The table below lists the minimum direct gap, energy above the bulk and effective electron mass of 8 sheets that contain selenium, calculated with r2SCAN+D3(BJ) in VASP.

```
crystal	form	minimum direct gap (eV)	energy above the bulk (J/m²)	electron mass (mₑ)
Mo3TeSeS4	3 layers	0.7	0.473	0.5
Ga3In3Te2Se4	single layer	1.7	0.241	0.2
ZrSeS	5 layers	1.4	0.361	0.5
Mo4Se5S3	single layer	1.6	0.427	0.5
GaIn3Se4	single layer	2.1	0.255	0.2
AlSe	single layer	3.0	0.224	0.3
BiSb3Te2Se4	single layer	1.3	0.323	0.1
W2TeSe2S	single layer	1.6	0.451	0.4
```

A larger effective electron mass mostly went together with a higher energy above the bulk. AlSe and BiSb3Te2Se4 went against this trend. AlSe had the larger effective electron mass of the two (0.3 mₑ against 0.1 mₑ), yet its energy above the bulk was lower: 0.224 J/m² against 0.323 J/m². Averaged over the 4 crystals that contain sulfur, the effective electron mass was 0.5 mₑ. For the rest it was 0.2 mₑ.